We report the Debye temperature, volume per atom and density of 6 crystals of space group Pmc2_1. Each value was calculated with MACE-MPA-0, as implemented in MACE 0.3.16.

| crystal | elastic Debye temperature (K) | volume per atom (Å³) | density (g/cm³) |
|---|---|---|---|
| Pt2SiGe | 270 | 15.963 | 12.766 |
| Pd2SiGe | 326 | 15.522 | 8.386 |
| BaSc2HfO6 | 437 | 12.996 | 6.411 |
| Ni2SiGe | 438 | 12.867 | 7.037 |
| MnRuP2 | 583 | 12.371 | 7.314 |
| Ta2NbC3 | 399 | 12.294 | 11.049 |

- The highest Debye temperature in the set belongs to MnRuP2, at 583 K, while Pt2SiGe has the lowest Debye temperature, at 270 K.
- Where the density is higher, the Debye temperature is usually lower.
- Compared with BaSc2HfO6, MnRuP2 has a higher density (7.314 g/cm³ against 6.411 g/cm³) but a higher Debye temperature (583 K against 437 K), contrary to the trend.
- Going down the group (Ni2SiGe 438 K, Pd2SiGe 326 K, Pt2SiGe 270 K), the Debye temperature decreases at every step.